## Crystals that contain oxygen: maximum zone-centre phonon frequency without LO shift, band gap and minimum optical phonon frequency

For 7 crystals that contain oxygen, the maximum zone-centre phonon frequency without LO shift, band gap and minimum optical phonon frequency given below were calculated with LDA, using SIESTA 5.4.2.

| crystal | structure | max. phonon at Γ, no LO shift (cm⁻¹) | band gap (eV) | min. optical phonon at Γ (cm⁻¹) |
|---|---|---|---|---|
| LiNbO3 | R-3 | 783.68 | 3.835 | 172.32 |
| SrCd3O4 | Pm-3m | 473.99 | 0.000 | 99.82 |
| SiP2O7 | P6_3/m | 1288.86 | 6.319 | 92.48 |
| MgIn2O4 | spinel | 587.93 | 1.935 | 79.11 |
| ZnIn2O4 | spinel | 599.96 | 1.384 | 69.86 |
| InBi2BrO4 | P4/mmm | 548.59 | 1.171 | 43.55 |
| ScNbPb2O6 | Pmm2 | 756.67 | 2.180 | -89.00 |

The table shows a tendency for the band gap to rise with the maximum zone-centre phonon frequency without LO shift. Contrary to this tendency, the band gap of ZnIn2O4 (1.384 eV) is smaller than that of MgIn2O4 (1.935 eV), even though the maximum zone-centre phonon frequency without LO shift of ZnIn2O4 (599.96 cm⁻¹) is higher than that of MgIn2O4 (587.93 cm⁻¹). The band gap ranges from 0.000 eV for SrCd3O4 to 6.319 eV for SiP2O7. In the table of phonon frequencies, negative values denote imaginary frequencies. An imaginary frequency indicates that the structure is not stable in this form.